Crystals of three elements: elastic constant C33, transverse speed of sound and elastic constant C13

Each of the 11 crystals of three elements in the table was calculated with PET-OMAD-S using UPET, and the columns give their elastic constant C33, transverse speed of sound and elastic constant C13.

```
crystal	structure	C33 (GPa)	transverse speed of sound (km/s)	C13 (GPa)
Hf3TiB8	P6/mmm	363.1	4.7	125
Ga6PN5	P31m	325.6	4.0	72
HfMoN2	P4/mmm	657.2	3.4	160
Sc2InN3	P3m1	222.0	3.1	93
Sr2CaSe3	P-3m1	73.0	2.5	31
HgAs2O6	P-31m	146.6	2.5	73
ZnGeSb2	I-42d	71.5	2.1	39
Ti2TaW3	P3m1	272.1	2.0	155
In3SbAs2	I-4m2	65.7	2.0	39
MgSnAs2	P3m1	68.7	1.9	25
Mg2TeS	P3m1	60.5	1.9	31
```

The transverse speed of sound and the elastic constant C33 go roughly hand in hand: a higher transverse speed of sound usually comes with a higher elastic constant C33. Sr2CaSe3 and Ti2TaW3 go against this trend. Sr2CaSe3 has the higher transverse speed of sound of the two (2.5 km/s against 2.0 km/s), yet its elastic constant C33, 73.0 GPa, is lower than that of Ti2TaW3, 272.1 GPa. The 3 crystals that contain nitrogen have a mean transverse speed of sound of 3.5 km/s, compared with 2.5 km/s for the rest.